# Calculated elastic constant C11 and elastic constant C12 for crystals that contain nitrogen

I ran PET-OMat-S calculations in UPET for 15 crystals that contain nitrogen. The table gives their elastic constant C11 and elastic constant C12. Unlike the other columns, the mean atomic mass is fixed by the formula.

| crystal | structure | mean atomic mass (u) | C11 (GPa) | C12 (GPa) |
|---|---|---|---|---|
| Ga2TeN | R-3m | 70.3 | 91.90 | 56 |
| Ti5C2N3 | P-6m2 | 30.5 | 432.54 | 129 |
| CrW2MoN4 | P3m1 | 71.5 | 531.51 | 191 |
| Sc6Cr2CN | Fm-3m | 40.0 | 170.82 | 69 |
| ScAl3N4 | Pm-3m | 22.7 | 386.82 | 137 |
| Ta2NbN3 | P-62c | 82.8 | 507.15 | 217 |
| Sc5C3N | P6_3mc | 30.5 | 168.59 | 112 |
| V3Ga2Co3N2 | P-4m2 | 49.7 | 336.36 | 112 |
| Hf3Ge3N8 | P-6 | 61.8 | 189.66 | 130 |
| Hf2Ti2CN3 | R3m | 63.3 | 454.81 | 146 |
| ZrTi3Nb2N6 | P4/mmm | 42.1 | 436.42 | 230 |
| ScInN2 | R3m | 46.9 | 212.60 | 97 |
| CdNi3N | Pm-3m | 60.5 | 289.67 | 130 |
| Ga2AsN | P-4m2 | 57.1 | 198.28 | 22 |
| YAl2GaN4 | P3m1 | 33.6 | 257.69 | 81 |

CrW2MoN4 comes out with the highest elastic constant C11, 531.51 GPa. At the other end is Ga2TeN, with 91.90 GPa. Crystals with a higher elastic constant C12 mostly have a higher elastic constant C11 as well. It is a tendency, not a strict rule. Sc5C3N and Ga2AsN go against this. Sc5C3N has the higher elastic constant C12, 112 GPa against 22 GPa. Yet its elastic constant C11 is lower, 168.59 GPa against 198.28 GPa. The elastic constant C12 hardly differs between Ti5C2N3 and Hf3Ge3N8 (129 GPa and 130 GPa). The elastic constant C11 does: 432.54 GPa for Ti5C2N3, 189.66 GPa for Hf3Ge3N8. The mean elastic constant C11 is 441.26 GPa for the 3 crystals that contain titanium. It is 278.42 GPa for all others.

Whether every crystal here can be made is a separate question. These calculations do not answer it, and some of the crystals exist only on paper.